# Mean nearest-neighbour distance and density in a set of crystals that contain indium

For 15 crystals that contain indium, the mean nearest-neighbour distance and density were calculated with PET-OMat-S using UPET, and the results are collected in the table below. The mean atomic mass listed here requires no calculation beyond averaging the atomic masses in the formula.

| crystal | structure | mean atomic mass (u) | mean nearest-neighbour distance (Å) | density (g/cm³) |
|---|---|---|---|---|
| ScAl2In2N5 | R3m | 40 | 1.9944 | 4.88 |
| Sc2AlGaIn2N6 | Cm | 42 | 2.0047 | 5.03 |
| InAlN2 | P3m1 | 42 | 1.9675 | 5.32 |
| InGaZnO4 | Imma | 45 | 2.0513 | 6.18 |
| Cr2InBiO6 | R3 | 52 | 2.0838 | 6.96 |
| InCuO2 | P3m1 | 53 | 2.0872 | 6.08 |
| AlIn3N4 | Pmm2 | 53 | 2.0423 | 6.10 |
| Al3Ga2InAs6 | Cm | 65 | 2.4948 | 4.42 |
| Ga2In2AsP3 | Fmm2 | 67 | 2.4629 | 4.59 |
| LiInCo4Se8 | F-43m | 71 | 2.4303 | 5.88 |
| Ga3InAs4 | P3m1 | 78 | 2.5168 | 5.12 |
| InBSbAs | R3m | 81 | 2.3346 | 6.07 |
| In5Sb3P2 | R3m | 100 | 2.7109 | 5.14 |
| In6Sb5As | Cm | 114 | 2.8095 | 5.37 |
| InPtSn | half-Heusler | 143 | 2.8110 | 10.41 |

In terms of mean nearest-neighbour distance, InPtSn (2.8110 Å) and InAlN2 (1.9675 Å) mark the two ends of the range. Taken as a whole, the table suggests that a higher mean atomic mass usually accompanies a larger mean nearest-neighbour distance. One departure from the trend involves Al3Ga2InAs6 and InBSbAs. The mean nearest-neighbour distance is 2.4948 Å for Al3Ga2InAs6 and 2.3346 Å for InBSbAs, whereas the mean atomic mass is 65 u and 81 u respectively, so the mean atomic mass of Al3Ga2InAs6 is lower despite its larger mean nearest-neighbour distance.